### Table of work function and density of states near the Fermi level for films that contain copper

The table lists the calculated work function and density of states near the Fermi level of 11 films that contain copper, obtained with PBE in VASP 6.6.1.

| crystal | crystal structure | film | work function (eV) | DOS within 0.2 eV of the Fermi level (states/eV per atom) |
|---|---|---|---|---|
| Ti3Ta3Cu2Ru4(10-10) | P-3m1 | 7.6 Å | 4.0 | 0.863 |
| CoCuSi2(010) | – | 12 Å, Cu at the surface | 4.0 | 0.503 |
| AlCu(100) | C2/m | 13.9 Å | 4.0 | 0.278 |
| Al4CuRh(100) | I422 | 6.0 Å | 4.3 | 0.613 |
| CuAuSn2(10-10) | P-3m1 | 3.7 Å | 4.3 | 0.571 |
| CuAuSb2(10-10) | P-3m1 | 11.3 Å | 4.3 | 0.313 |
| NiCuTe2(10-10) | P-3m1 | 3.6 Å | 4.5 | 0.742 |
| CuPdRh(0001) | – | 14 Å, Cu at the surface | 4.6 | 1.527 |
| CuAsS(001) | Pnma | 5.5 Å | 4.7 | 0.323 |
| Cu3Pd(111) | Cu3Au type | 4.3 Å | 4.9 | 0.436 |
| MgCu2SnSe4(100) | C2/m | 19.0 Å | 5.4 | 0.320 |

In this set, the density of states near the Fermi level does not follow the work function in any clear way.